## Calculated ionisation energy and electron affinity of films that contain carbon

The table lists the ionisation energy and electron affinity of 8 films that contain carbon. All values were calculated with RPBE in GPAW 26.7.0. The crystal structures were relaxed beforehand with PBEsol.

```
crystal,crystal structure,film,ionisation energy (eV),electron affinity (eV)
BaCSNCl(010),P2_1/m,6.9 Å,5.28,1.52
SiC(10-10),wurtzite,"8.0 Å, H-capped",4.93,1.93
TiSiC2(11-20),P3m1,8.1 Å,4.18,3.18
SnGeSiC(11-20),P3m1,3.7 Å,4.69,3.90
TaSi3C4(11-20),P3m1,6.3 Å,4.42,3.96
Si5Ge2C3(100),C2,7.6 Å,4.18,4.11
SiC2(11-20),P-3m1,4.4 Å,4.65,4.46
BPC2(110),P222_1,14.3 Å,4.94,4.52
```

At one end of the electron affinity column stands BPC2(110) with 4.52 eV. At the other end stands BaCSNCl(010) with 1.52 eV. Between the ionisation energy and the electron affinity, this table shows no clear connection. With 4.93 eV and 4.94 eV, SiC(10-10) and BPC2(110) have almost equal ionisation energies. Their electron affinities, 1.93 eV and 4.52 eV, are clearly apart.